**A table of band gaps for crystals of space group I-42d**

The band gaps given below for 10 crystals of space group I-42d come from calculations with TASK in VASP 6.6.1. The crystal structures had been relaxed beforehand with r2SCAN. The mean atomic mass is not a result of the calculations but follows directly from the formula.

| crystal | mean atomic mass (u) | band gap (eV) |
|---|---|---|
| Hg2TeSe | 151.9 | 0.00 |
| Ti2GaPt2Sb | 112.9 | 1.06 |
| Cd2TeSe | 107.8 | 1.86 |
| TlCuSe2 | 106.5 | 0.00 |
| SnSe2 | 92.2 | 2.37 |
| Zn2TeSe | 84.3 | 2.62 |
| AlAuS2 | 72.0 | 2.03 |
| Mg2TeSe | 63.8 | 4.45 |
| CdSiP2 | 50.6 | 2.10 |
| MgSiAs2 | 50.6 | 2.13 |

Going down the group in the series Zn2TeSe 2.62 eV, Cd2TeSe 1.86 eV, Hg2TeSe 0.00 eV, the band gap falls at every step. The mean atomic mass and the band gap broadly move in opposite directions: a higher mean atomic mass usually comes with a smaller band gap. Zn2TeSe and CdSiP2 go against this tendency: with a mean atomic mass of 84.3 u, Zn2TeSe exceeds CdSiP2 (50.6 u) in this respect, yet its band gap, 2.62 eV, is larger than that of CdSiP2, 2.10 eV. A similar mean atomic mass, 107.8 u for Cd2TeSe and 106.5 u for TlCuSe2, does not mean a similar band gap here: the values are 1.86 eV and 0.00 eV.